# Computed mean nearest-neighbour distance and electron affinity across films with (11-20) faces

For 15 films with (11-20) faces, the table gives the mean nearest-neighbour distance and electron affinity. These are calculated values, obtained with PBE in VASP.

```
crystal             crystal structure   film  mean nearest-neighbour distance (Å)  electron affinity (eV)
ZnCdHgSe3(11-20)                 P3m1  8.6 Å                               2.5405                    4.51
GaAlN2(11-20)                     R3m  9.5 Å                               1.8750                    3.73
Ga3In2As5(11-20)                  R3m  4.2 Å                               2.4771                    3.68
ScCuTe2(11-20)                   P3m1  6.3 Å                               2.6557                    4.38
In5Sb2As2P(11-20)                 R3m  6.7 Å                               2.6985                    4.34
Al2In3As2P3(11-20)                R3m  4.1 Å                               2.4415                    3.61
ZnCd3HgTe5(11-20)                 R3m  4.6 Å                               2.7346                    3.55
Mg2ZnHgTe4(11-20)                 R3m  9.1 Å                               2.7302                    3.87
AlIn4As4P(11-20)                  R3m  6.4 Å                               2.5757                    4.49
TlSbTe2(11-20)                   R-3m  9.0 Å                               2.9815                    3.70
In5As2P2N(11-20)                  R3m  6.2 Å                               2.4576                    4.40
AlBPN(11-20)                     P3m1  6.3 Å                               1.6988                    3.39
GaInSb2(11-20)                    R3m  9.1 Å                               2.7312                    3.96
ZnSiN2(11-20)                    P3m1  7.7 Å                               1.7750                    4.15
KGdSeO(11-20)                     R3m  3.8 Å                               2.4665                    2.57
```

In this table the mean nearest-neighbour distance and the electron affinity show no clear relation to each other.